Comparing minimum direct gap and ionisation energy across films with (11-20) faces that contain phosphorus

Here we look at 7 films with (11-20) faces that contain phosphorus. Their minimum direct gap and ionisation energy were calculated with vdW-DF-cx, using SIESTA, and are given in the table. For the crystal structures we relied on a previous relaxation done with PBEsol.

| crystal | crystal structure | film | minimum direct gap (eV) | ionisation energy (eV) |
|---|---|---|---|---|
| Ga2PN(11-20) | R3m | 5.3 Å | 0.70 | 5.1 |
| Mg3P2(11-20) | P-3m1 | 6.2 Å | 0.75 | 4.5 |
| B2PN(11-20) | R3m | 8.7 Å | 0.93 | 4.9 |
| AlGa4P5(11-20) | R3m | 7.7 Å | 1.59 | 5.3 |
| In5SbP4(11-20) | R3m | 4.2 Å | 1.85 | 5.1 |
| Al2AsP(11-20) | R3m | 3.9 Å | 2.23 | 5.7 |
| Al3As2P(11-20) | P3m1 | 4.0 Å | 2.25 | 5.7 |

Most of the time, the crystals whose minimum direct gap is larger are also the ones whose ionisation energy is higher. One case that goes against this is B2PN(11-20) compared with Ga2PN(11-20). With a minimum direct gap of 0.93 eV against 0.70 eV, B2PN(11-20) has the larger minimum direct gap, but its ionisation energy of 4.9 eV is lower than the 5.1 eV of Ga2PN(11-20). On average, the ionisation energy is 5.6 eV for the 3 crystals that contain aluminium and 4.9 eV for the rest.